# Table of substitution energy and distance to the site's neighbours: point defects in crystals that contain boron

Each of the 8 point defects in crystals that contain boron below was calculated with SevenNet-l3i5 in SevenNet 0.13.0, and the table gives the resulting substitution energy and distance to the site's neighbours.

```
crystal    crystal structure                      defect  substitution energy (eV)  mean distance to neighbours (Å)
Sr2MgB2S6               C2/m   N-doped, cell of 33 atoms                      1.18                           1.3693
LaB5C                   P4mm   N-doped, cell of 28 atoms                      0.17                           1.7706
AlB5N6                    Cm   P-doped, cell of 48 atoms                      3.31                           1.8640
FeCo3B4                   Pm  Ga-doped, cell of 32 atoms                      1.58                           2.2525
MoB                     Cmcm  Mn-doped, cell of 28 atoms                      0.44                           2.3100
MnB2                  P6/mmm  Mg-doped, cell of 24 atoms                      0.40                           2.3658
ScTaB4                  Pmmm  Zr-doped, cell of 24 atoms                     −0.04                           2.5034
W2B                   I4/mcm  Bi-doped, cell of 24 atoms                      3.70                           2.8758
```

Of the crystals in the table, Bi-doped W2B has the highest substitution energy, 3.70 eV, and Zr-doped ScTaB4 the lowest, −0.04 eV. Knowing the substitution energy of a crystal in this set says little about its distance to the site's neighbours.

The energies listed are for neutral defects, where atoms are exchanged with the pure elements.